### Calculated shear modulus, bulk modulus, volume per atom and Poisson's ratio of crystals that contain arsenic

For 18 crystals that contain arsenic, the shear modulus, bulk modulus, volume per atom and Poisson's ratio were calculated with PET-OMat-S, using UPET 0.3.1, and are listed below.

```
crystal              shear modulus (GPa)  bulk modulus (GPa)  volume per atom (Å³)  Poisson's ratio
Mo3AsP2 (P-62c)                   130.54              201.53                15.113             0.23
Ru3OsAs8 (C2/m)                   101.36              155.64                17.246             0.23
NbSiAs (P4/nmm)                    94.77              153.37                16.431             0.24
FeAs4 (C2/c)                       62.86               95.41                18.510             0.23
LiLaVAs2 (Pmmm)                    44.01               69.14                19.805             0.24
Al2InAsP2 (Imm2)                   38.17               69.19                23.370             0.27
Al3Ga3Sb2As4 (Cm)                  35.13               56.55                25.691             0.24
Al6Sb3AsP2 (Pmm2)                  34.40               59.73                25.631             0.26
Al3In3SbAs2P3 (Pm)                 30.77               57.85                25.711             0.27
Al3GaIn2Sb2As4 (Cm)                30.13               52.89                27.558             0.26
NiCuSbAs (P3m1)                    28.78               99.23                17.098             0.37
Al2In3Sb3As2 (Imm2)                24.15               46.10                31.093             0.28
TiAlIn4As5P (Cm)                   22.30               53.83                27.241             0.32
GaIn4Sb3As2 (Cm)                   22.15               42.37                32.316             0.28
SrMnBiAs (I4/mmm)                  20.95               16.13                27.085             0.05
NaMgAs (P4/nmm)                    19.21               32.45                23.423             0.25
CrCuAsI (R3m)                      17.64               50.93                22.705             0.34
Ca6As3Br2Cl (P31m)                  7.34               31.61                31.673             0.39
```

The volume per atom ranges from 15.113 Å³ for Mo3AsP2 to 32.316 Å³ for GaIn4Sb3As2. In most cases, a larger volume per atom goes with a lower bulk modulus. The tendency does not hold for TiAlIn4As5P compared with NaMgAs. Although the volume per atom of TiAlIn4As5P is larger, at 27.241 Å³ against 23.423 Å³, its bulk modulus of 53.83 GPa is higher than the 32.45 GPa of NaMgAs. Likewise, Al3In3SbAs2P3 has a larger volume per atom than CrCuAsI (25.711 Å³ against 22.705 Å³) and still shows a higher bulk modulus (57.85 GPa against 50.93 GPa). The mean volume per atom is 27.881 Å³ among the 6 crystals that contain indium and 21.701 Å³ among the others.